**Computed minimum direct gap and ionisation energy for a set of films with (010) faces**

Quantum ESPRESSO calculations at the PBEsol level supplied the minimum direct gap and ionisation energy of the 17 films with (010) faces collected here.

```
crystal,crystal structure,film,minimum direct gap (eV),ionisation energy (eV)
CaPbF4(010),P2_1/m,3.8 Å,5.2,7.09
LaBO3(010),Pnma,10.2 Å,3.7,6.35
LaTaO4(010),Cmc2_1,22.0 Å,3.4,6.31
TaAlO4(010),C2/c,5.0 Å,3.4,6.78
TeO2(010),P2_12_12_1,9.9 Å,2.8,5.62
HfSnO4(010),Cmmm,10.2 Å,1.4,7.02
MgZn2CdO4(010),Cm,8.3 Å,1.3,5.76
AlGaInN3(010),Cm,9.8 Å,1.2,5.34
Ga2InAsP2(010),Cm,8.0 Å,1.2,5.21
GeSnO4(010),P2_1/c,7.4 Å,1.2,7.45
Ga2In3AsP4(010),Imm2,8.1 Å,1.1,5.03
GaIn2P3(010),Imm2,6.1 Å,1.0,5.04
Hg2SeS(010),Cm,8.5 Å,0.9,5.54
AlGa2In2P5(010),Cm,5.9 Å,0.8,5.41
Ga3As2P(010),Imm2,5.9 Å,0.8,5.18
ScIn2Cu3O6(010),C2/m,14.8 Å,0.7,4.37
Al3Ga2AsP4(010),Cm,5.8 Å,0.6,5.52
```

A higher ionisation energy generally goes with a larger minimum direct gap here, although individual crystals may not follow it. Al3Ga2AsP4(010) and Ga2In3AsP4(010) do not fit the pattern. The ionisation energy of Al3Ga2AsP4(010), 5.52 eV, is higher than that of Ga2In3AsP4(010), 5.03 eV, but its minimum direct gap is smaller: 0.6 eV versus 1.1 eV.